Crystals of space group Immm: calculated formation energy, mean nearest-neighbour distance, band gap and net spin moment per atom

The values below are formation energy, mean nearest-neighbour distance, band gap and net spin moment per atom of 6 crystals of space group Immm, computed with r2SCAN+rVV10 as implemented in the unnamed code.

```
crystal,formation energy (eV/atom),mean nearest-neighbour distance (Å),band gap (eV),net moment per atom (μB)
Ir3WO8,-1.29,1.96,0.0,0.1
HfVSn2O8,-2.55,1.99,0.7,0.1
BaSrCu6O8,-1.34,2.01,0.5,0.1
Mg2NiO3,-2.43,2.08,3.0,0.0
Al2InFe3Co6,-0.25,2.43,0.0,1.3
AlIn2Fe3Co6,-0.12,2.47,0.0,1.3
```

In this table, the formation energy tends to fall as the band gap rises. Mg2NiO3 has a larger band gap than HfVSn2O8 (3.0 eV against 0.7 eV), yet its formation energy is higher: -2.43 eV/atom against -2.55 eV/atom.